Calculations with PBEsol, run in VASP, supply the substitution energy and distance to the site's neighbours of the 8 potassium-doped crystals in the table.

| crystal | crystal structure | defect | substitution energy (eV) | mean distance to neighbours (Å) |
|---|---|---|---|---|
| Sr3AlO4F | I4/mcm | K-doped, cell of 36 atoms | 3.8 | 2.950 |
| Ba2LaCu3O6 | P4/mmm | K-doped, cell of 24 atoms | 3.3 | 2.840 |
| BaH2 | fluorite | K-doped, cell of 48 atoms | 3.0 | 2.873 |
| BaPtSi3 | I4mm | K-doped, cell of 25 atoms | 2.0 | 3.321 |
| Sr2TiNbO6 | I4/m | K-doped, cell of 30 atoms | 1.6 | 2.829 |
| Cs2LiIrC6N6 | Fm-3m | K-doped, cell of 32 atoms | 0.6 | 3.814 |
| Cs2P3 | Fmmm | K-doped, cell of 30 atoms | 0.3 | 3.473 |
| NaAuO2 | Cmcm | K-doped, cell of 32 atoms | 0.0 | 2.657 |

- We find no clear connection between the distance to the site's neighbours and the substitution energy among these crystals.
- K-doped Ba2LaCu3O6 and K-doped Sr2TiNbO6 have nearly the same distance to the site's neighbours, 2.840 Å and 2.829 Å, but their substitution energy differs clearly: 3.3 eV against 1.6 eV.
- K-doped Cs2LiIrC6N6 has the largest distance to the site's neighbours in the table, 3.814 Å, and K-doped NaAuO2 the smallest, 2.657 Å.

These energies describe neutral defects, for atoms exchanged with the pure elements.